Results for point defects in crystals that contain silicon: maximum gap near the Fermi level and change in volume per atom

This report covers 9 point defects in crystals that contain silicon. For each of them I calculated the maximum gap near the Fermi level and change in volume per atom with PBE in the unnamed code, and the table gives the values.

| crystal | crystal structure | defect | max. gap near the Fermi level (eV) | change in volume (%) |
|---|---|---|---|---|
| Si5GeN8 | Pm | S-doped, cell of 42 atoms | 3.2 | 2.8 |
| Si3Se2O4 | C2 | Sb-doped, cell of 27 atoms | 0.8 | 2.4 |
| Si2GeO6 | C2 | 16.7% N | 2.9 | 2.4 |
| SiGeSnN4 | P2_1/m | Ce-doped, cell of 28 atoms | 1.1 | 2.2 |
| Si3Ge2 | C2/m | In-doped, cell of 40 atoms | 0.4 | 1.1 |
| Si7Ge | P-43m | 25% Ga | 0.4 | 0.0 |
| Si | diamond | 1.85% P | 0.5 | -0.4 |
| SnSiO4 | Cmmm | Cr-doped, cell of 24 atoms | 0.9 | -3.3 |
| Cs3La3Si2I4 | Cc | Hf-doped, cell of 24 atoms | 0.3 | -3.5 |

The maximum gap near the Fermi level ranges from 0.3 eV for Hf-doped Cs3La3Si2I4 to 3.2 eV for S-doped Si5GeN8. Broadly, a crystal with a larger change in volume per atom also has a larger maximum gap near the Fermi level in these results. The trend does not hold for In-doped Si3Ge2 and Cr-doped SnSiO4. Although the change in volume per atom of In-doped Si3Ge2 is larger (1.1 % compared with -3.3 %), its maximum gap near the Fermi level of 0.4 eV is smaller than the 0.9 eV of Cr-doped SnSiO4.